Calculated defect formation energy and gap between filled and empty levels of tellurium interstitials

Each row is one of 8 tellurium interstitials, and the columns give its defect formation energy and gap between filled and empty levels as calculated with PBEsol using Quantum ESPRESSO 7.5.

```
crystal   crystal structure                             defect  defect formation energy (eV)  gap between filled and empty levels (eV)
Cd5Te4Se                R3m  Te interstitial, cell of 31 atoms                         1.371                                       0.6
TeSe5                    C2  Te interstitial, cell of 37 atoms                         1.991                                       0.2
GeTe                    R3m  Te interstitial, cell of 33 atoms                         3.093                                       0.0
ZnHgTeSe                R3m  Te interstitial, cell of 29 atoms                         1.865                                       0.4
ZrSiTe               P4/nmm  Te interstitial, cell of 25 atoms                         4.105                                       0.0
Cd2TeSe               P-4m2  Te interstitial, cell of 33 atoms                         1.480                                       0.4
ZnCdTe2               I-42d  Te interstitial, cell of 33 atoms                         1.926                                       0.8
Cd6TeSe5                 R3  Te interstitial, cell of 25 atoms                         1.939                                       0.1
```

The Te interstitial in ZrSiTe has the highest defect formation energy, 4.105 eV, and the Te interstitial in Cd5Te4Se the lowest, 1.371 eV. In most cases a crystal with a higher defect formation energy than another has a smaller gap between filled and empty levels. One pair that goes against it is the Te interstitial in ZnCdTe2 (defect formation energy 1.926 eV, gap between filled and empty levels 0.8 eV) and the Te interstitial in Cd2TeSe (defect formation energy 1.480 eV, gap between filled and empty levels 0.4 eV). The Te interstitial in ZnCdTe2 has the higher defect formation energy, yet its gap between filled and empty levels is larger.